**Computed mean nearest-neighbour distance, shear modulus, transverse speed of sound and density: crystals that contain molybdenum**

Each row of the table below is one of 14 crystals that contain molybdenum. The columns give the mean nearest-neighbour distance, shear modulus, transverse speed of sound and density, which we calculated with MACE-MPA-0 in MACE 0.3.16.

```
crystal            mean nearest-neighbour distance (Å)  shear modulus (GPa)  transverse speed of sound (km/s)  density (g/cm³)
CuPtRuMo9 (P4mm)                                  2.75                   33                               1.7             11.1
InMo4S8 (F-43m)                                   2.39                   44                               2.9              5.1
TiCrMoN3 (P3m1)                                   2.08                   66                               3.1              7.0
MnAl2Mo3 (P4mm)                                   2.61                   73                               3.1              7.5
TiCo3Ru3Mo (P4mm)                                 2.57                  100                               3.2              9.9
ZrHfMoN3 (I4mm)                                   2.21                  108                               3.3              9.8
MnMoN (I-4m2)                                     2.04                   96                               3.4              8.1
ReWMoO9 (P3m1)                                    1.87                   78                               3.6              6.0
TiRuMo2N4 (P3m1)                                  2.13                  148                               4.2              8.4
NbMoN2 (Imm2)                                     2.18                  155                               4.2              8.6
Ti3MoN4 (Pmmm)                                    2.10                  122                               4.4              6.4
MoTe3O12 (Im-3m)                                  1.91                   97                               4.4              5.0
Zr2Ti2MoC5 (R3m)                                  2.23                  164                               5.1              6.3
MoSi2 (P6_222)                                    2.54                  174                               5.3              6.3
```

Looking down the shear modulus column, we found the largest value for MoSi2 (174 GPa) and the smallest for CuPtRuMo9 (33 GPa). When we sorted the crystals by shear modulus, the transverse speed of sound mostly rose along with it: where the shear modulus was higher, the transverse speed of sound was usually higher too. The trend breaks for TiCo3Ru3Mo and ReWMoO9. Although the shear modulus of TiCo3Ru3Mo is higher (100 GPa, compared with 78 GPa for ReWMoO9), the transverse speed of sound of TiCo3Ru3Mo is lower (3.2 km/s, compared with 3.6 km/s).